# Calculated formation energy and mean nearest-neighbour distance of crystals of space group P-6m2 that contain ruthenium

The formation energy and mean nearest-neighbour distance below were calculated for 13 crystals of space group P-6m2 that contain ruthenium with r2SCAN, using VASP.

| crystal | formation energy (eV/atom) | mean nearest-neighbour distance (Å) |
|---|---|---|
| NiPtRu2 | 0.1807 | 2.5704 |
| Ru3Mo | 0.0586 | 2.6646 |
| CoRu7 | 0.0511 | 2.6114 |
| Ru9Mo | 0.0200 | 2.6503 |
| PtRu9 | 0.0051 | 2.6311 |
| RhRu9 | -0.0008 | 2.6372 |
| AlRu7 | -0.0992 | 2.6247 |
| Al2Ru3 | -0.1060 | 2.4127 |
| Ru3Si2 | -0.1207 | 2.4210 |
| TaRuWC | -0.2145 | 2.2895 |
| ZrRuN2 | -0.3255 | 2.2228 |
| TiRuWC | -0.3984 | 2.2589 |
| LiRu6P4 | -0.5688 | 2.3982 |

By and large, the crystals with the higher formation energy are also those with the larger mean nearest-neighbour distance. NiPtRu2 and RhRu9 break the pattern. The formation energy of NiPtRu2 is higher (0.1807 eV/atom against -0.0008 eV/atom), but its mean nearest-neighbour distance is smaller (2.5704 Å against 2.6372 Å). Of all entries, NiPtRu2 has the highest formation energy (0.1807 eV/atom) and LiRu6P4 the lowest (-0.5688 eV/atom).